The volume per atom, formation energy and density of crystals that contain carbon

This table gives 9 crystals that contain carbon and their volume per atom, formation energy and density. All values come from PBE calculations run in the unnamed code. Volumes calculated with PBE are usually slightly larger than measured, so the densities come out slightly too low.

```
crystal,structure,volume per atom (Å³),formation energy (eV/atom),density (g/cm³)
K4ZnSeC,R3m,32.08,-0.005,2.31
SiC11,Cm,6.50,0.296,3.41
Sc4C3N,Pm-3m,12.48,-0.608,3.82
Y2Sc6CN,Fm-3m,20.50,-0.315,3.84
NbCr2CN2,P3m1,9.21,-0.424,7.12
TiTaAlC,P-6m2,14.23,-0.665,7.81
TaVSiC,R3m,12.95,-0.414,8.72
TiWC2,P4/mmm,10.24,-0.483,10.37
Ta5NbC2N,P1,13.79,-0.722,13.86
```

Most crystals with a higher formation energy show a lower density. Compare TaVSiC and Sc4C3N. The formation energy is −0.414 eV/atom for TaVSiC and −0.608 eV/atom for Sc4C3N. The density is 8.72 g/cm³ for TaVSiC and 3.82 g/cm³ for Sc4C3N. So TaVSiC has the higher formation energy but the higher density.

The formation energy of TiWC2, −0.483 eV/atom, is higher than the −0.665 eV/atom of TiTaAlC. Even so, the density of TiWC2 is higher, at 10.37 g/cm³ compared with 7.81 g/cm³ for TiTaAlC. This is also an exception. Ta5NbC2N has the highest density in the table (13.86 g/cm³). The lowest belongs to K4ZnSeC (2.31 g/cm³). The mean density is 10.13 g/cm³ for the 3 crystals that contain tantalum. It is 5.14 g/cm³ for the rest.